### Crystals that contain manganese compared by density of states near the Fermi level and maximum atomic spin moment

We use VASP 6.6.1 to calculate, with r2SCAN-L, the density of states near the Fermi level and maximum atomic spin moment of 8 crystals that contain manganese. The table collects the results. Before these calculations, we relax the crystal structures with PBEsol. The formula fixes the mean atomic mass, so no calculation enters it.

```
crystal            mean atomic mass (u)  DOS within 0.2 eV of the Fermi level (states/eV per atom)  max. spin moment of an atom (μB)
MnNiGe (P6_3/mmc)                 62.09                                                        0.6                              2.94
Mn2Al3Co (P4/mmm)                 41.63                                                        0.4                              2.45
MnNiSi (P6_3/mmc)                 47.24                                                        0.5                              2.59
BaMn2Sn2 (I4/mmm)                 96.93                                                        0.3                              3.73
MnGaNi2 (I4/mmm)                  60.51                                                        0.4                              3.39
BaMn2Si2 (I4/mmm)                 60.68                                                        0.5                              2.92
MnNiSn (P6_3/mmc)                 77.45                                                        0.6                              3.40
MnGaNi (P6_3/mmc)                 61.12                                                        0.6                              3.17
```

Where the mean atomic mass is higher, the maximum atomic spin moment tends to be larger too. Compare MnNiGe and MnGaNi2. The mean atomic mass of MnNiGe is higher, 62.09 u against 60.51 u, but its maximum atomic spin moment is smaller: 2.94 μB against 3.39 μB. In the series MnNiSi 2.59 μB, MnNiGe 2.94 μB, MnNiSn 3.40 μB, one element moves down a group, and the maximum atomic spin moment rises at each step. BaMn2Sn2 has the largest maximum atomic spin moment in the table, 3.73 μB, and Mn2Al3Co has the smallest maximum atomic spin moment, 2.45 μB.